### A table of maximum shift of a host atom, outward shift of the neighbours and defect formation energy for point defects in crystals that contain thallium

The table below lists the maximum shift of a host atom, outward shift of the neighbours and defect formation energy of 6 point defects in crystals that contain thallium, all calculated with SevenNet-l3i5 in SevenNet.

| crystal | crystal structure | defect | max. shift of a host atom (Å) | mean outward shift of neighbours (Å) | defect formation energy (eV) |
|---|---|---|---|---|---|
| TlBiF4 | P2_1 | Tl-on-Bi antisite, cell of 24 atoms | 0.151 | -0.1 | 2.3 |
| Ti3TlN | Pm-3m | Tl vacancy, cell of 34 atoms | 0.047 | 0.0 | 1.4 |
| TlCl | rock salt | Cl vacancy, cell of 31 atoms | 0.121 | 0.1 | 2.2 |
| ZnGaTlO4 | R3m | Tl-on-Ga antisite, cell of 28 atoms | 0.203 | 0.2 | 3.5 |
| Sr2TlAsI2 | P-6m2 | As vacancy, +0.75% biaxial strain in the (0001) plane, cell of 23 atoms | 0.742 | 0.3 | 1.4 |
| Cs2Tl2Cl3F3 | R3m | Tl vacancy (site 2 of 2), cell of 29 atoms | 0.840 | 0.7 | 2.7 |

Next, compare maximum shift of a host atom and outward shift of the neighbours. In this table, a larger maximum shift of a host atom usually goes along with a larger outward shift of the neighbours. Looking closely, the Tl-on-Bi antisite in TlBiF4 and the Tl vacancy in Ti3TlN do not fit the pattern. The maximum shift of a host atom is 0.151 Å for the Tl-on-Bi antisite in TlBiF4 and 0.047 Å for the Tl vacancy in Ti3TlN, while the outward shift of the neighbours is -0.1 Å for the Tl-on-Bi antisite in TlBiF4 and 0.0 Å for the Tl vacancy in Ti3TlN, so the outward shift of the neighbours of the Tl-on-Bi antisite in TlBiF4 is smaller. Among these crystals, the Tl vacancy in Cs2Tl2Cl3F3 has the largest maximum shift of a host atom (0.840 Å). The smallest value, 0.047 Å, is found for the Tl vacancy in Ti3TlN.